**Crystals that contain gallium: calculated shear modulus and maximum zone-centre phonon frequency without LO shift**

The shear modulus and maximum zone-centre phonon frequency without LO shift of 10 crystals that contain gallium were calculated with PET-OMat-S, using UPET, and are collected in the table. The column for mean atomic mass is derived from the formula and does not depend on the calculations.

| crystal | structure | shear modulus (GPa) | mean atomic mass (u) | max. phonon at Γ, no LO shift (cm⁻¹) |
|---|---|---|---|---|
| AlGa2In2N5 | R3m | 80.75 | 46.61 | 729.5 |
| V3Cr3Ga2 | Pmm2 | 69.75 | 56.03 | 289.4 |
| Li2AlGaO4 | Pmn2_1 | 53.14 | 21.82 | 739.7 |
| Ga2CoCu | Pmn2_1 | 40.36 | 65.48 | 253.4 |
| YGa2Pt2 | I4/mmm | 38.34 | 123.70 | 267.1 |
| Ga4SbAs2P | Pmm2 | 36.88 | 72.68 | 331.8 |
| Ga2InAsP2 | I-4m2 | 36.58 | 65.19 | 334.8 |
| Ga5SbAs4 | Imm2 | 36.12 | 77.01 | 248.8 |
| Al2Ga2InAs5 | R3m | 34.73 | 68.28 | 356.5 |
| LaZrGa2Pb2 | Amm2 | 29.66 | 130.66 | 183.0 |

The maximum zone-centre phonon frequency without LO shift of Li2AlGaO4, 739.7 cm⁻¹, is the highest maximum zone-centre phonon frequency without LO shift in the set. At the other end lies LaZrGa2Pb2, with 183.0 cm⁻¹. In most cases, the mean atomic mass is lower where the maximum zone-centre phonon frequency without LO shift is higher. The tendency does not hold for Al2Ga2InAs5 relative to V3Cr3Ga2: with 356.5 cm⁻¹ against 289.4 cm⁻¹, Al2Ga2InAs5 has the higher maximum zone-centre phonon frequency without LO shift, but its mean atomic mass of 68.28 u is higher than that of V3Cr3Ga2, 56.03 u. Another exception is found in Ga4SbAs2P relative to Ga2CoCu: the maximum zone-centre phonon frequency without LO shift is higher for Ga4SbAs2P (331.8 cm⁻¹ versus 253.4 cm⁻¹), whereas the mean atomic mass is higher for Ga4SbAs2P (72.68 u versus 65.48 u). A mean maximum zone-centre phonon frequency without LO shift of 608.6 cm⁻¹ is found for the 3 crystals that contain aluminium, against 272.6 cm⁻¹ for the rest.